# A table of point defects in crystals that contain aluminium with their maximum gap near the Fermi level and maximum atomic spin moment

For this exercise, the maximum gap near the Fermi level and maximum atomic spin moment of 8 point defects in crystals that contain aluminium were calculated with PBE+D3, using VASP, and collected in the table below. The structures used here had first been relaxed with a different method, PBEsol.

```
crystal    crystal structure                                                                                                 defect  max. gap near the Fermi level (eV)  max. spin moment of an atom (μB)
Al4SnO8                 C2/m                                                             Al vacancy (4-fold site), cell of 38 atoms                                 3.0                             0.445
KAlF4                 P4/mbm                                                                       F interstitial, cell of 25 atoms                                 5.7                             0.544
Al2CS                   P3m1                                                                             Sn-doped, cell of 36 atoms                                 1.0                             0.189
Al2SeS                     –                                            Al vacancy (next to 1 Al and 3 Se), sheet, cell of 35 atoms                                 1.7                             0.066
Al5GaN6                 P31m                                                                                                 20% Cd                                 2.3                             0.158
AlGaCl6                    –                                                                      Pb-doped, sheet, cell of 32 atoms                                 2.6                             0.215
AlIn3As3P               P3m1                                                             In vacancy (site 1 of 3), cell of 31 atoms                                 0.3                             0.251
GaAlAs2                 P3m1  Al-on-As antisite (next to 3 Al and 1 Ga), −0.8% biaxial strain in the (0001) plane, cell of 36 atoms                                 0.2                             0.007
```

The table showed a tendency for the maximum atomic spin moment to be larger in crystals whose maximum gap near the Fermi level was larger. For Al5GaN6 with 20% Cd compared with the In vacancy in AlIn3As3P, the tendency was reversed. The maximum gap near the Fermi level was 2.3 eV against 0.3 eV, while the maximum atomic spin moment was 0.158 μB against 0.251 μB, so Al5GaN6 with 20% Cd had the larger maximum gap near the Fermi level and still the smaller maximum atomic spin moment. The maximum gap near the Fermi level was largest for the F interstitial in KAlF4 and smallest for the Al-on-As antisite in GaAlAs2, with values of 5.7 eV and 0.2 eV.